**Computed lattice parameter c and volume per atom of crystals of space group R-3c**

Calculations with PBE+D4 in CP2K supply the lattice parameter c and volume per atom of 6 crystals of space group R-3c, and the table collects the results.

```
crystal,c (Å),volume per atom (Å³)
KHgBr3,18.17,32.72
Al2O3,13.02,8.57
KNaBr3,16.15,32.29
LiNO3,15.26,9.86
KLiBr3,16.06,28.02
MgCO3,15.16,9.65
```

- The two ends of the table in volume per atom are KHgBr3, with 32.72 Å³, and Al2O3, with 8.57 Å³, the former having the largest volume per atom and the latter the smallest volume per atom.
- Sorting the crystals by lattice parameter c gives exactly the same order as sorting them by volume per atom, without a single exception.
- The 3 crystals that contain potassium have a mean volume per atom of 31.01 Å³, compared with 9.36 Å³ for the remaining ones.